## Table of formation energy and density for crystals that contain sulfur

The formation energy and density given here for 11 crystals that contain sulfur are calculated values (HSE06, the unnamed code). The mean atomic mass in the table is determined by the composition alone and is not an output of the calculations.

```
crystal            structure  formation energy (eV/atom)  mean atomic mass (u)  density (g/cm³)
MgS                NiAs type                       -1.57                  28.2            2.658
MgS                 wurtzite                       -1.58                  28.2            2.063
MgS              zinc blende                       -1.57                  28.2            2.062
Ca2Ti2SO5               Fmm2                       -3.00                  28.8            3.412
Ca2Ti2S3O3              Fmm2                       -2.43                  32.0            3.322
Ca2Ti2S5O               Fmm2                       -1.86                  35.2            3.158
CaTiS3                I4/mcm                       -1.65                  36.8            3.057
BaTiS3      cubic perovskite                       -1.80                  56.3            4.232
BaTi2PbS6             P4/mmm                       -1.33                  63.3            4.847
Zn3HgS4                 P3m1                       -0.77                  65.6            5.101
TiPbS3      cubic perovskite                       -0.86                  70.2            5.480
```

Crystals with a higher mean atomic mass tend to have a higher density, although not without exception. Although the mean atomic mass of CaTiS3 (36.8 u) is higher than that of Ca2Ti2SO5 (28.8 u), the density of CaTiS3 (3.057 g/cm³) is lower than that of Ca2Ti2SO5 (3.412 g/cm³).

Since density is mean atomic mass over volume per atom, CaTiS3 is less dense than Ca2Ti2SO5 despite its heavier atoms: they take up more room (20.001 Å³ against 14.013 Å³). The density ranges from 2.062 g/cm³ for MgS (zinc blende) to 5.480 g/cm³ for TiPbS3.